For 9 scandium-doped crystals, the following table gives the substitution energy and distance to the site's neighbours as calculated with PBEsol in the unnamed plane-wave code.

```
crystal,crystal structure,defect,substitution energy (eV),mean distance to neighbours (Å)
NiO,R-3m,"Sc-doped, cell of 28 atoms",-5.8,2.114
HfTi2WO8,Pm,"Sc-doped, cell of 48 atoms",-1.3,2.071
K2NaAlF6,Fm-3m,"Sc-doped, cell of 40 atoms",-1.0,1.984
ZnS,P6_3mc,"Sc-doped, cell of 32 atoms",-0.5,2.456
Zr2HfTaS8,–,"Sc-doped, sheet, cell of 24 atoms",-0.4,2.551
Zr2AlRh4Pb,R-3m,"Sc-doped, cell of 32 atoms",-0.3,2.723
TaCo3,Cu3Au type,"Sc-doped, cell of 32 atoms",0.8,2.566
YTaO4,P2/c,"Sc-doped, cell of 24 atoms",0.9,2.310
ThSnI6,P-31c,"Sc-doped, cell of 32 atoms",1.3,2.863
```

In most cases, a crystal with a larger distance to the site's neighbours also has a higher substitution energy. Sc-doped NiO and Sc-doped K2NaAlF6 go against this tendency: Sc-doped NiO has the larger distance to the site's neighbours (2.114 Å against 1.984 Å), yet its substitution energy is lower (-5.8 eV against -1.0 eV).

The defects are neutral, and their energies refer to atoms exchanged with the pure elements.